Calculated with PBE+D4 in CP2K 2026.2, the surface energy, band gap, electron affinity and ionisation energy of 7 films that contain oxygen are collected in the table below.

| crystal | crystal structure | film | surface energy (J/m²) | band gap (eV) | electron affinity (eV) | ionisation energy (eV) |
|---|---|---|---|---|---|---|
| Al2O3(0001) | R-3c | 4.3 Å | 2.179 | 3.6 | 1.93 | 5.50 |
| MgO(11-20) | P6_3/mmc | 5.2 Å | 1.328 | 2.9 | 2.28 | 5.14 |
| CaSO4(110) | F-43m | 12.0 Å | 0.161 | 4.6 | 2.64 | 7.26 |
| KBrO3(11-20) | R3m | 14.8 Å | 0.236 | 3.6 | 2.81 | 6.40 |
| Bi2SeO2(101) | I4/mmm | 7.5 Å | 0.682 | 1.7 | 3.04 | 4.76 |
| SiO2(001) | rutile | 5.4 Å | 1.450 | 4.5 | 3.72 | 8.20 |
| Bi2TeO2(101) | I4/mmm | 3.8 Å | 0.658 | 1.0 | 3.79 | 4.76 |

The band gap and the ionisation energy mostly rise together across the table. The tendency fails for CaSO4(110) and SiO2(001). Although CaSO4(110) has the larger band gap, 4.6 eV against 4.5 eV, its ionisation energy of 7.26 eV is lower than the 8.20 eV of SiO2(001).